The shear modulus, Debye temperature and Poisson's ratio shown here for 11 crystals that contain selenium come from PET-MAD-S 1.6 calculations run in UPET.

| crystal | structure | shear modulus (GPa) | elastic Debye temperature (K) | Poisson's ratio |
|---|---|---|---|---|
| Cd10Te8SeS | Cm | 12.7 | 156.5 | 0.36 |
| Li2HgSiTeSe3 | Cm | 16.0 | 203.5 | 0.30 |
| Pb8Te4Se3S | I4/mmm | 19.0 | 162.5 | 0.29 |
| Cd2PbSe2S | P-3m1 | 26.1 | 220.5 | 0.32 |
| Zn3CdSeS3 | Amm2 | 26.3 | 285.4 | 0.32 |
| Pd4Bi4TeSe3 | R3 | 27.2 | 197.1 | 0.34 |
| Zn4TeSe2S | Pmm2 | 29.4 | 277.4 | 0.29 |
| Zn6Se5S | P3m1 | 29.6 | 284.6 | 0.30 |
| Ir3Te5Se | Cm | 47.1 | 249.3 | 0.27 |
| Lu4SeS3 | Pm-3m | 49.6 | 286.3 | 0.29 |
| TiSeO4 | Cmmm | 70.5 | 573.2 | 0.31 |

The Debye temperature and the shear modulus mostly move together, so a higher Debye temperature usually means a higher shear modulus. Zn3CdSeS3 and Ir3Te5Se go against the trend. With 285.4 K against 249.3 K, Zn3CdSeS3 has the higher Debye temperature, yet its shear modulus of 26.3 GPa is lower than the 47.1 GPa of Ir3Te5Se.